Density and formation energy across a set of crystals of space group R3m

For 20 crystals of space group R3m, the density and formation energy were calculated with PBEsol using VASP, and the results are collected in the following table.

| crystal | density (g/cm³) | formation energy (eV/atom) |
|---|---|---|
| Si3Sn2C3 | 4.47 | 1.132 |
| Zn2Ge2C3 | 6.11 | 0.747 |
| Si6GePb3 | 5.59 | 0.350 |
| Ge2Sn5Pb3 | 6.59 | 0.192 |
| Si9C | 2.43 | 0.191 |
| ZrSi6Ge2C5 | 4.07 | 0.110 |
| ZnSiAs2 | 4.66 | -0.071 |
| In5Sb3AsP | 5.52 | -0.084 |
| Ni4AgPdSn2 | 10.13 | -0.086 |
| Al2Ga5Bi3As4 | 5.96 | -0.100 |
| Al2In2BiAs3 | 5.41 | -0.147 |
| SnBiSbSe4 | 7.01 | -0.150 |
| Ga2In5SbAs6 | 5.54 | -0.171 |
| InAgSe2 | 5.75 | -0.306 |
| CoNi2RuSi8 | 5.24 | -0.475 |
| Nb4C3 | 7.92 | -0.593 |
| TaCrCN | 10.98 | -0.598 |
| Mg2Zn3TeS4 | 3.74 | -0.858 |
| Al2Cd3O6 | 5.89 | -1.792 |
| CaTiO3 | 3.93 | -3.223 |

Comparing the formation energy with the density across the table reveals no clear trend.